In this exercise we look at 6 crystals that contain bismuth. Their band gaps were calculated with HISS+SOC, using the unnamed plane-wave code, and are listed in the table. Before these calculations, the structures had been relaxed with another method, r2SCAN. One column is not a calculated result: the mean atomic mass, which is fixed by the formula.

| crystal | structure | mean atomic mass (u) | band gap (eV) |
|---|---|---|---|
| Pb4Bi2O | I4/mmm | 180 | 0.00 |
| Cd4Bi2O | I4/mmm | 126 | 0.00 |
| Mg4Bi2O | I4/mmm | 76 | 0.48 |
| Ca4Bi2O | I4/mmm | 85 | 1.14 |
| Sr2Ca2BiSbO | I4mm | 86 | 1.16 |
| In3BiS6 | P2_1/m | 75 | 2.33 |

On the whole, the mean atomic mass is lower where the band gap is larger. Compare Sr2Ca2BiSbO with Mg4Bi2O. The band gap of Sr2Ca2BiSbO is larger (1.16 eV against 0.48 eV), while its mean atomic mass is higher (86 u against 76 u).